Calculated values of volume per atom and maximum zone-centre phonon frequency without LO shift for 6 crystals of space group P4/mmm follow. Method: SevenNet-l3i5. Program: SevenNet.

| crystal | volume per atom (Å³) | max. phonon at Γ, no LO shift (cm⁻¹) |
|---|---|---|
| TaAlSn2O6 | 12.38 | 720.6 |
| CaW2PbS6 | 21.67 | 486.6 |
| NbAlRu2 | 14.78 | 343.5 |
| ZrNb2Pb3O9 | 14.30 | 567.1 |
| KScRu2O6 | 11.87 | 834.3 |
| RbLiTa2O6 | 12.96 | 851.3 |

Crystals with a larger volume per atom mostly have a lower maximum zone-centre phonon frequency without LO shift. CaW2PbS6 is an exception: its volume per atom is larger than that of NbAlRu2 (21.67 Å³ against 14.78 Å³), yet its maximum zone-centre phonon frequency without LO shift is higher (486.6 cm⁻¹ against 343.5 cm⁻¹).